The table lists the surface energy, electron affinity and minimum direct gap of 10 films with (11-20) faces, calculated with PBEsol in VASP.

```
crystal             crystal structure    film  surface energy (J/m²)  electron affinity (eV)  minimum direct gap (eV)
ZnHgTeSe(11-20)                  P3m1   8.6 Å                  0.212                    4.33                    1.102
AlBN2(11-20)                     P3m1   5.7 Å                  0.864                    2.79                    2.335
MgZn3CdS5(11-20)                  R3m   3.9 Å                  0.395                    3.55                    2.736
Zn2Cd3Se2S3(11-20)                R3m   8.1 Å                  0.400                    4.17                    1.728
BeGeAs2(11-20)                   P3m1   7.6 Å                  0.739                    4.56                    1.010
AlGa2AsP2(11-20)                 P3m1   7.8 Å                  0.828                    4.27                    1.419
CuAgBr2(11-20)                    R3m   4.1 Å                  0.104                    3.62                    1.390
Na4TlBrCl4(11-20)                R-3m   6.1 Å                  0.300                    2.68                    2.765
MgZn2CdO4(11-20)                 P3m1   8.3 Å                  0.946                    4.49                    1.129
LaMg2TaO6(11-20)                  R-3  11.1 Å                  0.823                    2.00                    3.860
```

In the table, LaMg2TaO6(11-20) has the smallest electron affinity, 2.00 eV, and BeGeAs2(11-20) the largest, 4.56 eV. Electron affinity and minimum direct gap mostly move in opposite directions in this set. MgZn3CdS5(11-20) has a larger electron affinity than AlBN2(11-20), 3.55 eV against 2.79 eV, but a larger minimum direct gap, 2.736 eV against 2.335 eV. This runs against the trend. Of the entries, 4 contain zinc. Their mean electron affinity is 4.13 eV, compared with 3.32 eV for the remainder.